Table of minimum direct gaps: crystals of space group R3

Values: minimum direct gaps of 9 crystals of space group R3, obtained from PBE calculations run in GPAW. No calculation is needed for the mean atomic mass: the formula gives it.

| crystal | mean atomic mass (u) | minimum direct gap (eV) |
|---|---|---|
| LaY3O6 | 50 | 4.5 |
| Ba3Mg2CdB3O9F3 | 38 | 3.6 |
| Al5GaN6 | 24 | 3.6 |
| Sc3BiO6 | 44 | 3.1 |
| ScBi3O6 | 77 | 2.4 |
| HfZnCdGeO6 | 52 | 2.3 |
| HfCd2SnO6 | 62 | 1.8 |
| Li2GeTeO6 | 31 | 1.7 |
| Al2GaInS6 | 43 | 1.5 |

LaY3O6 has the largest minimum direct gap in the table, 4.5 eV, and Al2GaInS6 the smallest, 1.5 eV. No clear link between minimum direct gap and mean atomic mass appears in these values.